Results for aluminium vacancies: maximum shift of a host atom, outward shift of the neighbours and density of states near the Fermi level

The values in this table were calculated, not taken from elsewhere: maximum shift of a host atom, outward shift of the neighbours and density of states near the Fermi level for 8 aluminium vacancies, from PBE runs in VASP 6.6.1.

| crystal | crystal structure | defect | max. shift of a host atom (Å) | mean outward shift of neighbours (Å) | DOS within 0.4 eV of the Fermi level (states/eV per atom) |
|---|---|---|---|---|---|
| Al5In | C2/m | Al vacancy (site 1 of 3), cell of 35 atoms | 0.572 | −0.068 | 0.432 |
| AlAu2 | I4/mmm | Al vacancy, cell of 26 atoms | 0.089 | −0.061 | 0.290 |
| Al5Ni | Cmmm | Al vacancy (site 1 of 3), cell of 35 atoms | 0.489 | −0.055 | 0.430 |
| Al6Cu | C2/m | Al vacancy (next to 10 Al and 2 Cu), cell of 27 atoms | 0.160 | −0.055 | 0.389 |
| Al10WMo | P312 | Al vacancy (site 3 of 5), cell of 35 atoms | 0.140 | −0.024 | 0.283 |
| TiTaAl3Ag | Amm2 | Al vacancy (site 2 of 3), cell of 35 atoms | 0.091 | −0.021 | 0.548 |
| Zr2AlN | P6_3/mmc | Al vacancy, cell of 31 atoms | 0.074 | −0.015 | 0.477 |
| TiAl3Ni2 | P-3m1 | Al vacancy (next to 6 Al and 6 Ni), cell of 23 atoms | 0.064 | −0.014 | 0.763 |

Crystals with a larger maximum shift of a host atom mostly had a smaller outward shift of the neighbours. One exception was the Al vacancy in Al10WMo: its maximum shift of a host atom was larger than that of the Al vacancy in AlAu2 (0.140 Å against 0.089 Å), yet its outward shift of the neighbours was larger (−0.024 Å against −0.061 Å). In terms of maximum shift of a host atom, the Al vacancy in Al5In was at the top with 0.572 Å and the Al vacancy in TiAl3Ni2 at the bottom with 0.064 Å.